Mean nearest-neighbour distance and density for crystals that contain titanium: calculated values

Below, the mean nearest-neighbour distance and density are listed for 15 crystals that contain titanium. These values were obtained from calculations with r2SCAN+D3(BJ) in the unnamed plane-wave code.

```
crystal            structure  mean nearest-neighbour distance (Å)  density (g/cm³)
TiSeS                   P2/m                               2.4594            4.296
Ca2ZrTiO6               I4/m                               2.0572            4.349
TiVW2Te3S5                Cm                               2.4609            6.755
Ti3CN2                  C2/m                               2.1080            5.319
TiWO5                   I4mm                               1.8396            4.298
TiVSi4                  Amm2                               2.4551            4.431
TiReWMoS8               Pmm2                               2.3916            5.986
Lu4Ti3O12                R-3                               1.9826            8.269
BaSrHfTiO6              Pmm2                               2.1141            6.836
LaTi2CuO6             P4/mmm                               2.0691            5.715
LiLaTi2O6             P4/mmm                               2.0711            4.878
TiNb4N5               I4/mmm                               2.1401            7.825
Ti3InN2             P6_3/mmc                               2.2203            6.355
MgTiO3      cubic perovskite                               2.0553            3.647
Ti3ReS8                 Pmm2                               2.4014            4.353
```

When the crystals are compared by density and by mean nearest-neighbour distance, no clear connection between the two is found. Although their densities are nearly the same, 4.298 g/cm³ for TiWO5 and 4.353 g/cm³ for Ti3ReS8, the two differ clearly in mean nearest-neighbour distance: 1.8396 Å for TiWO5, 2.4014 Å for Ti3ReS8. Of all crystals listed, TiVW2Te3S5 has the largest mean nearest-neighbour distance, at 2.4609 Å, and TiWO5 the smallest, at 1.8396 Å.